Computed distance to the site's neighbours and substitution energy in point defects in crystals that contain mercury

The table lists the distance to the site's neighbours and substitution energy of 11 point defects in crystals that contain mercury, calculated with PBE in Quantum ESPRESSO 7.5.

```
crystal     crystal structure                                                              defect  mean distance to neighbours (Å)  substitution energy (eV)
Cd4Hg2Se5S               P3m1                                          Bi-doped, cell of 36 atoms                            2.888                      2.41
HgSe                   P3_221                                           P-doped, cell of 24 atoms                            2.443                      1.56
Cd3HgTe4                  R3m                                           P-doped, cell of 32 atoms                            2.543                      1.47
Cd2HgTe2S                P3m1                                          Bi-doped, cell of 24 atoms                            2.865                      1.11
HgTe                   P3_121                                          Sb-doped, cell of 24 atoms                            2.959                      0.68
HgCdTe2                   R3m                                          Au-doped, cell of 28 atoms                            2.758                      0.66
ZnCdHgS3                 P3m1  In-doped, +2% biaxial strain in the (0001) plane, cell of 24 atoms                            2.594                      0.61
CdHgS2                    R3m                                           I-doped, cell of 28 atoms                            3.063                      0.26
ZnHg2Te3                   C2                                          In-doped, cell of 24 atoms                            2.901                      0.18
Hg2TeSe                  P3m1                                          Zn-doped, cell of 36 atoms                            2.639                     -0.75
Zn2HgS3                P6_3mc                                          Al-doped, cell of 36 atoms                            2.286                     -1.55
```

- Knowing the distance to the site's neighbours of a crystal in this table says little about its substitution energy.
- Grouping the table shows a mean substitution energy of -0.25 eV among the 3 crystals that contain zinc and of 0.93 eV among the remainder.
- Of the crystals in the table, Bi-doped Cd4Hg2Se5S has the highest substitution energy at 2.41 eV, and Al-doped Zn2HgS3 has the lowest, at -1.55 eV.